## Table of ionisation energy and band gap for sheets that contain gallium

The table holds calculated ionisation energy and band gap. It covers 10 sheets that contain gallium. The calculations used LDA in GPAW. Structures: relaxed first with PBE+D3(BJ), a separate method.

| crystal | form | ionisation energy (eV) | band gap (eV) |
|---|---|---|---|
| AlGaCl6 | single layer | 8.1 | 3.7 |
| LiGaCl4 | 3 layers | 7.9 | 3.0 |
| Li3AlGa2S6 | 3 layers | 6.8 | 1.9 |
| GaS | 4 layers | 5.9 | 1.6 |
| GaSe | turned 180°, Se over Se | 5.6 | 1.5 |
| Ga5InTe6 | single layer | 5.0 | 1.4 |
| GaAgBr4 | 2 layers | 6.2 | 1.1 |
| AlGaIn2Se6 | single layer | 5.6 | 1.0 |
| GaInSeS | turned 180°, Se over a hollow | 5.8 | 0.9 |
| GaTe | turned 180°, Te over a hollow | 5.0 | 0.8 |

The band gap and the ionisation energy tend to rise together. A larger band gap usually comes with a higher ionisation energy. Not every pair fits. For Ga5InTe6 the band gap is 1.4 eV and the ionisation energy is 5.0 eV. For GaInSeS they are 0.9 eV and 5.8 eV. The ionisation energy of Ga5InTe6 is lower, although its band gap is larger. The tendency also fails for GaSe compared with GaAgBr4. GaSe has the larger band gap (1.5 eV against 1.1 eV). Its ionisation energy is nevertheless lower (5.6 eV against 6.2 eV). Split the table. The 3 crystals that contain indium average 5.5 eV in ionisation energy. The others average 6.5 eV.